Results for crystals with the hcp structure: density and volume per atom

Below are the density and volume per atom of 6 crystals with the hcp structure. They were calculated, not measured. The method was PBEsol, and the program was ABINIT.

```
crystal  density (g/cm³)  volume per atom (Å³)
Ir                 22.54                  14.2
In                  7.44                  25.6
Mg                  1.79                  22.5
Cd                  9.01                  20.7
Zn                  7.76                  14.0
Na                  1.05                  36.4
```

Ir has the highest density of the table, 22.54 g/cm³. Na has the lowest, 1.05 g/cm³. Where the density is higher, the volume per atom is mostly smaller. Compare Ir with Zn. Ir has the higher density of the two, 22.54 g/cm³ against 7.76 g/cm³. Its volume per atom is still larger, 14.2 Å³ against 14.0 Å³. This pair is an exception. Comparison: Ir against Zn. The volume per atom is larger for Ir. Its mean atomic mass is also larger, 192.2 u against 65.4 u. Density equals mean atomic mass divided by volume per atom. The mass difference is the reason Ir is denser.